Calculations with SIESTA at the vdW-DF-C09 level supply the densities of states near the Fermi level of the 6 crystals that contain gallium assembled in the table. Structural relaxation preceded the calculations and was performed with rev-vdW-DF2. Unlike the other entries, the mean atomic mass is taken from the formula rather than from the calculations.

| crystal | DOS within 0.2 eV of the Fermi level (states/eV per atom) | mean atomic mass (u) |
|---|---|---|
| GaGe2SbTe5 (P3m1) | 0.28 | 108 |
| Ga2BiCl (P-6m2) | 0.30 | 96 |
| Ga2SbCl (P-6m2) | 0.25 | 74 |
| Ga2AsCl (P-6m2) | 0.23 | 62 |
| GaB3Sb2N2 (R3m) | 0.12 | 47 |
| GaB3As2N2 (R3m) | 0.02 | 35 |

- GaB3As2N2 has the lowest density of states near the Fermi level in the table, 0.02 states/eV per atom, whereas that of Ga2BiCl, 0.30 states/eV per atom, is the highest.
- Taken together, the entries show the density of states near the Fermi level growing with the mean atomic mass in most cases, so that a higher mean atomic mass mostly goes with a higher density of states near the Fermi level.
- One pair that goes against it is GaGe2SbTe5 and Ga2BiCl. Although GaGe2SbTe5 has the higher mean atomic mass, 108 u compared with 96 u, its density of states near the Fermi level of 0.28 states/eV per atom is lower than the 0.30 states/eV per atom of Ga2BiCl.
- For the 3 crystals that contain chlorine, the mean density of states near the Fermi level comes to 0.26 states/eV per atom, and for the remaining crystals to 0.14 states/eV per atom.